Unnamed-code calculations at the HSE12 level provide the density and mean nearest-neighbour distance listed here for 6 crystals that contain gold. The mean atomic mass is not a calculated result but follows from the formula.

\begin{tabular}{lrrr}
\hline
crystal & density (g/cm³) & mean nearest-neighbour distance (Å) & mean atomic mass (u) \\
\hline
Au5Sn (R32) & 16.6 & 2.93 & 183.9 \\
In5Au6Bi (R32) & 11.9 & 2.81 & 163.7 \\
AuSn (NiAs type) & 11.5 & 2.84 & 157.8 \\
In2Au (antifluorite) & 10.0 & 2.85 & 142.2 \\
InAuPd (half-Heusler) & 11.1 & 2.73 & 139.4 \\
AuPd2 (fluorite) & 11.7 & 2.66 & 136.6 \\
\hline
\end{tabular}

Mean nearest-neighbour distance ranges from 2.66 Å for AuPd2 to 2.93 Å for Au5Sn. The table shows a tendency for a larger mean nearest-neighbour distance to go along with a higher mean atomic mass. Compared with In5Au6Bi, In2Au has the larger mean nearest-neighbour distance (2.85 Å against 2.81 Å), yet its mean atomic mass, at 142.2 u against 163.7 u, is lower.